Computed ionisation energy and effective electron mass for single layers

The table below lists the ionisation energy and effective electron mass of 10 single layers, all calculated with PBEsol in VASP.

| crystal | ionisation energy (eV) | electron mass (mₑ) |
|---|---|---|
| As2Se2S | 5.3 | 0.8 |
| HfTe2I2 | 5.3 | 0.6 |
| CaHI | 6.5 | 0.5 |
| PbCl2 | 7.2 | 0.4 |
| In2TeSe | 5.2 | 0.4 |
| Zr2Hf2Se3S5 | 5.9 | 0.4 |
| GaIn5Te2Se4 | 5.7 | 0.2 |
| HgSbSe3 | 5.5 | 0.1 |
| Bi4Se5S | 5.9 | 0.1 |
| Bi4Sb2Te9 | 5.2 | 0.1 |

For these crystals, effective electron mass and ionisation energy do not follow each other in any clear way. A mean ionisation energy of 5.3 eV applies to the 4 crystals that contain tellurium, against 6.0 eV for all other entries.